## Mean nearest-neighbour distance and shear modulus of elemental crystals from calculation

The table below collects the calculated mean nearest-neighbour distance and shear modulus of 16 elemental crystals, obtained with PBEsol in GPAW.

| crystal | structure | mean nearest-neighbour distance (Å) | shear modulus (GPa) |
|---|---|---|---|
| C | Ia-3 | 1.4542 | 536.80 |
| C | P4_32_12 | 1.5633 | 503.82 |
| Fe | fcc | 2.4230 | 192.01 |
| Ti | P6/mmm | 2.6694 | 65.13 |
| Cu | hcp | 2.5308 | 56.73 |
| Si | Cmcm | 2.3422 | 46.22 |
| Sb | R-3m | 2.9200 | 29.77 |
| Sn | P6_3/mmc | 2.8183 | 23.23 |
| La | fcc | 3.6200 | 16.73 |
| Ca | P6_3/mmc | 3.8490 | 8.48 |
| S | P3_221 | 2.0784 | 7.40 |
| S | P3_121 | 2.0784 | 7.34 |
| Sr | fcc | 4.1895 | 6.47 |
| Ba | I4/mmm | 4.2373 | 6.39 |
| Sn | fcc | 3.3434 | 6.17 |
| Ba | fcc | 4.3671 | 4.74 |

As a rule, the mean nearest-neighbour distance tends to be smaller where the shear modulus is higher. An exception appears with Sb and S (P3_121). Although Sb has the higher shear modulus (29.77 GPa against 7.34 GPa), its mean nearest-neighbour distance of 2.9200 Å is larger than the 2.0784 Å of S (P3_121). A further exception is found for Ti and S (P3_221). Ti has the higher shear modulus (65.13 GPa against 7.40 GPa), yet its mean nearest-neighbour distance of 2.6694 Å is larger than the 2.0784 Å of S (P3_221). Of the crystals listed, C (Ia-3) has the highest shear modulus, 536.80 GPa, and Ba (fcc) the lowest, 4.74 GPa.